## Results for crystals of space group R3m that contain fluorine: lattice parameter a and band gap

The following table holds calculated lattice parameter a and band gap for 6 crystals of space group R3m that contain fluorine. The calculations used vdW-DF-cx and were run in SIESTA 5.4.2.

```
crystal	a (Å)	band gap (eV)
ScAuH2F2	3.2923	0.0
ScCuH2F2	3.2387	0.0
ScInH2F2	3.4363	0.7
SrCaNF	3.6279	1.9
NaScH2F2	3.6366	3.3
KScH2F2	3.7301	3.4
```

On the whole, a larger lattice parameter a goes with a larger band gap. Although the lattice parameter a of SrCaNF (3.6279 Å) is close to that of NaScH2F2 (3.6366 Å), their band gaps differ clearly, at 1.9 eV and 3.3 eV.

Whether every one of these crystals can actually be made is not settled by such calculations. Some are known only on paper.